For each of 14 crystals of space group Cm that contain arsenic, Young's modulus, entropy at 298 K and heat capacity at 300 K are given. These were obtained with PBEsol, run in VASP.

```
crystal,Young's modulus (GPa),entropy at 298 K (J/(K·mol of atoms)),isobaric heat capacity at 300 K (J/(K·mol of atoms))
Nb2As3P,245,27,22.80
Mg6SbAs3,57,34,23.95
Al3SbAsP,94,28,21.93
Al2GaAs2P,108,28,22.04
NbAsP,254,25,22.39
Ba2Mg4SbAs3,78,36,23.96
Nb2AsP3,260,23,21.91
Ba2Mg4Bi3As,61,41,24.34
B6Sb5As,214,20,18.49
In3SbAsP,66,39,23.63
B3SbAsP,276,16,17.01
Ga3SbAsP,102,33,23.11
Ba2Mg4BiAs3,75,37,24.04
Ba2Mg4Sb3As,67,38,24.14
```

At 276 GPa, the Young's modulus of B3SbAsP is the highest in the table. The lowest is that of Mg6SbAs3, at 57 GPa. Where the Young's modulus is higher, the entropy at 298 K is usually lower. Against this trend, the entropy at 298 K of Ba2Mg4Sb3As (38 J/(K·mol of atoms)) is higher than that of Mg6SbAs3 (34 J/(K·mol of atoms)), even though the Young's modulus of Ba2Mg4Sb3As (67 GPa) is higher than that of Mg6SbAs3 (57 GPa). The Young's modulus goes up at some steps and down at others as one element moves down its group: B3SbAsP 276 GPa, Al3SbAsP 94 GPa, Ga3SbAsP 102 GPa, In3SbAsP 66 GPa.